# Density and volume per atom of crystals that contain magnesium

The table lists density and volume per atom for 18 crystals that contain magnesium, calculated with MACE-MPA-0 in MACE. Mean atomic mass is not a calculated result. It follows from the formula.

| crystal | structure | density (g/cm³) | mean atomic mass (u) | volume per atom (Å³) |
|---|---|---|---|---|
| MgZn2O3 | C2/m | 5.611 | 34 | 10.02 |
| MgZnAl4S8 | F-43m | 2.874 | 32 | 18.74 |
| Mg3HgO4 | Cmmm | 6.367 | 42 | 11.00 |
| Mg2Cd3O5 | Cm | 5.194 | 47 | 14.89 |
| MgZn2GeO4 | Cm | 4.673 | 36 | 12.96 |
| MgZnO2 | P-3m1 | 5.087 | 30 | 9.93 |
| MgCd2SnO4 | P4mm | 6.112 | 54 | 14.66 |
| MgZrO3 | Cmcm | 4.371 | 33 | 12.43 |
| Mg2ZnO3 | Immm | 4.571 | 27 | 9.81 |
| Mg3BN3 | P4/mmm | 2.737 | 18 | 10.90 |
| MgZnHg2O4 | Pmmm | 8.826 | 69 | 13.05 |
| Mg6CuO7 | R-3m | 3.942 | 23 | 9.67 |
| MgCdW2O8 | P2 | 7.029 | 53 | 12.45 |
| MgCo2O4 | spinel | 4.892 | 29 | 10.00 |
| MgSb2 | I4/mcm | 5.863 | 89 | 25.28 |
| Mg3Zn2Be3S8 | C2/m | 2.900 | 30 | 17.43 |
| MgZrAl2O6 | Pmma | 4.490 | 27 | 9.82 |
| Mg2Sn3O8 | C2/m | 5.275 | 41 | 12.90 |

Density tends to be higher where mean atomic mass is higher. MgZnAl4S8 and Mg2ZnO3 go against this: MgZnAl4S8 has the higher mean atomic mass (32 u against 27 u) but the lower density (2.874 g/cm³ against 4.571 g/cm³). The lower density of MgZnAl4S8 comes from a larger volume per atom (18.74 Å³, against 9.81 Å³ for Mg2ZnO3), which more than makes up for its heavier atoms. The same holds for MgZrO3 and MgCo2O4, with 33 u and 29 u for mean atomic mass, and 4.371 g/cm³ and 4.892 g/cm³ for density. So MgZrO3 combines the higher mean atomic mass with the lower density. Although its atoms are heavier, MgZrO3 is less dense than MgCo2O4. The reason is its larger volume per atom, 12.43 Å³ against 10.00 Å³. Crystals that contain oxygen (14 of them) average 5.460 g/cm³ in density. The others average 3.594 g/cm³.